Electron affinity, minimum direct gap and mean nearest-neighbour distance of films with (11-20) faces

The calculations used PBEsol in the unnamed code and cover 7 films with (11-20) faces. For each, the table gives the electron affinity, minimum direct gap and mean nearest-neighbour distance.

```
crystal	crystal structure	film	electron affinity (eV)	minimum direct gap (eV)	mean nearest-neighbour distance (Å)
AlBiO3(11-20)	R3c	5.4 Å	2.11	2.52	1.8658
Y2ZnNiO6(11-20)	R-3	5.4 Å	5.77	0.30	1.9341
AlBN2(11-20)	–	8 Å, Al at the surface	2.65	2.58	1.5937
MgZnCd2S4(11-20)	P3m1	4.0 Å	3.57	2.78	2.3504
Hg2TeSe(11-20)	P3m1	4.5 Å	3.77	1.50	2.6027
KBiS2(11-20)	R-3m	12.3 Å	2.71	1.80	2.7436
AlGaAsN(11-20)	P3m1	7.0 Å	3.99	0.92	2.0110
```

In most cases, the crystals with the larger electron affinity have the smaller minimum direct gap. A departure from this pattern appears for MgZnCd2S4(11-20) and AlBiO3(11-20). The electron affinity is larger for MgZnCd2S4(11-20) (3.57 eV) than for AlBiO3(11-20) (2.11 eV), yet the minimum direct gap is larger for MgZnCd2S4(11-20) (2.78 eV) than for AlBiO3(11-20) (2.52 eV). MgZnCd2S4(11-20) shows the largest minimum direct gap, 2.78 eV. At the other end, Y2ZnNiO6(11-20) has the smallest minimum direct gap, 0.30 eV.